## Crystals of space group P3m1 that contain selenium: band gap and formation energy

Calculations with PBEsol in SIESTA 5.4.2 gave the band gap and formation energy listed here for 11 crystals of space group P3m1 that contain selenium. Unlike the other columns, the mean atomic mass follows directly from each formula.

```
crystal,band gap (eV),mean atomic mass (u),formation energy (eV/atom)
Zn6TeSe4S,0.357,72.3,-0.553
Cd8Te4Se3S,0.231,104.9,-0.374
MgSnPbSe3,0.171,97.9,-0.769
CdSnPbSe3,0.161,112.5,-0.524
ZnSnPbSe3,0.000,104.7,-0.478
Cd2Hg6Se3S5,0.000,114.1,-0.366
Zn2Hg2Te2SeS,0.000,112.3,-0.308
ZnHg2Se3,0.000,117.2,-0.346
Hg6TeSe4S,0.000,139.9,-0.241
ZnCdTeSe,0.000,96.1,-0.365
Cd6TeSe4S,0.000,95.8,-0.512
```

Crystals with a higher formation energy mostly have a smaller band gap. Cd8Te4Se3S departs from this pattern relative to CdSnPbSe3. Its formation energy is higher, -0.374 eV/atom against -0.524 eV/atom, while its band gap is larger, 0.231 eV against 0.161 eV. Down one group, the formation energy rises at each step: Zn6TeSe4S -0.553 eV/atom, Cd6TeSe4S -0.512 eV/atom, Hg6TeSe4S -0.241 eV/atom.